# Computed volume per atom and formation energy across crystals of space group Amm2 that contain arsenic

Below are 12 crystals of space group Amm2 that contain arsenic with their volume per atom and formation energy, as calculated in VASP 6.6.1 with PBE. Unlike the other columns, the mean atomic mass needs no calculation beyond the formula.

| crystal | volume per atom (Å³) | formation energy (eV/atom) | mean atomic mass (u) |
|---|---|---|---|
| Ni2Cu9As3 | 12.74 | 0.01 | 65.29 |
| Cr2NiAsC | 11.27 | -0.07 | 49.92 |
| In4SbAs3 | 31.33 | -0.19 | 100.73 |
| NaAgAuAs | 20.55 | -0.20 | 100.69 |
| In4As3P | 28.82 | -0.23 | 89.38 |
| Al2In6SbAs7 | 28.81 | -0.26 | 86.82 |
| MgRu6As2P2 | 14.54 | -0.39 | 76.59 |
| DyMn3Rh3As4 | 15.56 | -0.47 | 85.07 |
| Ba8Bi2AsP | 42.44 | -0.75 | 135.21 |
| Hf3CoRu2As3 | 15.88 | -0.76 | 113.48 |
| Ba2Fe4AsP3 | 18.38 | -0.77 | 66.59 |
| Sr2Zr2As3Cl3 | 27.16 | -1.34 | 68.88 |

On the whole, the mean atomic mass and the volume per atom go up together: a higher mean atomic mass tends to come with a larger volume per atom. The trend breaks for Hf3CoRu2As3 and Al2In6SbAs7. Hf3CoRu2As3 has a mean atomic mass of 113.48 u and Al2In6SbAs7 one of 86.82 u, yet the volume per atom is 15.88 Å³ for Hf3CoRu2As3 and 28.81 Å³ for Al2In6SbAs7, so smaller for Hf3CoRu2As3. The mean volume per atom is 29.65 Å³ for the 3 crystals that contain indium and 19.84 Å³ for all other crystals in the table.